We calculated the maximum gap near the Fermi level and maximum atomic spin moment of 14 point defects in crystals that contain lanthanum with r2SCAN in the unnamed code. The results are collected in the table below. The crystal structures were relaxed beforehand with a different method, PBEsol.

| crystal | crystal structure | defect | max. gap near the Fermi level (eV) | max. spin moment of an atom (μB) |
|---|---|---|---|---|
| La2SeO2 | P-3m1 | Eu-doped, cell of 30 atoms | 2.715 | 6.09 |
| LaFeBi2O6 | R3 | O vacancy (4-fold site), cell of 29 atoms | 0.635 | 3.60 |
| Sr2LaRuO6 | R-3 | Sr vacancy, cell of 29 atoms | 0.590 | 1.46 |
| La2O3 | C2/m | N-doped, −4.5% biaxial strain in the (11-20) plane, cell of 25 atoms | 1.806 | 0.75 |
| La2Ti2O7 | Cmc2_1 | 7.14% N | 1.116 | 0.59 |
| Ba2LaNbO6 | C2/m | Ti-doped, cell of 40 atoms | 2.759 | 0.49 |
| La2ReO5 | P4/n | Li interstitial, cell of 33 atoms | 0.796 | 0.40 |
| LaAlO3 | R-3c | Zr-doped, cell of 40 atoms | 3.229 | 0.37 |
| RbLaS2 | R-3m | La vacancy, cell of 27 atoms | 2.969 | 0.34 |
| CsLaS2 | R-3m | La vacancy, +2% biaxial strain in the (0001) plane, cell of 27 atoms | 2.874 | 0.33 |
| LaScO3 | Pnma | Sc vacancy, cell of 39 atoms | 4.348 | 0.31 |
| La2TiBiO6 | R3 | Sn-doped, cell of 40 atoms | 1.473 | 0.11 |
| LaLuY2O6 | Pm | Hf-doped, cell of 30 atoms | 3.513 | 0.07 |
| La5YO9 | Cm | Li interstitial, cell of 31 atoms | 3.464 | 0.04 |

The table shows a tendency for the maximum gap near the Fermi level to decrease as the maximum atomic spin moment increases. Some crystals do not fit this tendency. The tendency does not hold for Eu-doped La2SeO2 and the Li interstitial in La2ReO5. For Eu-doped La2SeO2, the maximum atomic spin moment is 6.09 μB and the maximum gap near the Fermi level is 2.715 eV. For the Li interstitial in La2ReO5, they are 0.40 μB and 0.796 eV. So Eu-doped La2SeO2 has the larger maximum atomic spin moment but the larger maximum gap near the Fermi level. The tendency also fails for Zr-doped LaAlO3 and Sn-doped La2TiBiO6. Zr-doped LaAlO3 has the larger maximum atomic spin moment of the two (0.37 μB and 0.11 μB), yet the maximum gap near the Fermi level of Zr-doped LaAlO3, 3.229 eV, is larger than the 1.473 eV of Sn-doped La2TiBiO6. Of all crystals in the table, the Sc vacancy in LaScO3 has the largest maximum gap near the Fermi level and the Sr vacancy in Sr2LaRuO6 the smallest.